Data brief: band gaps of crystals that contain lanthanum

Below are band gaps of 8 crystals that contain lanthanum. None of the values is measured. They were computed in VASP 6.6.1 with G0W0@PBE. These calculations start from structures relaxed with PBEsol. The mean atomic mass is not a calculated result. It follows from the formula.

| crystal | mean atomic mass (u) | band gap (eV) |
|---|---|---|
| LaBr3 (P6_3/m) | 94.7 | 6.0 |
| LaBi2ClO4 (P4/mmm) | 82.0 | 1.9 |
| LaOF (P4/nmm) | 58.0 | 7.9 |
| LaYO3 (P-6m2) | 55.2 | 3.2 |
| LaYCl6 (P-6) | 55.1 | 7.0 |
| SrLaAlO4 (I4mm) | 45.4 | 5.1 |
| KLaTi2O6 (Pmm2) | 37.0 | 3.3 |
| LaScAl2O6 (Fm-3m) | 33.4 | 3.3 |

No clear trend links the mean atomic mass to the band gap here. LaYO3 and LaYCl6 have nearly the same mean atomic mass: 55.2 u and 55.1 u. Their band gaps differ clearly: 3.2 eV and 7.0 eV. The largest band gap belongs to LaOF, at 7.9 eV. The smallest belongs to LaBi2ClO4, at 1.9 eV.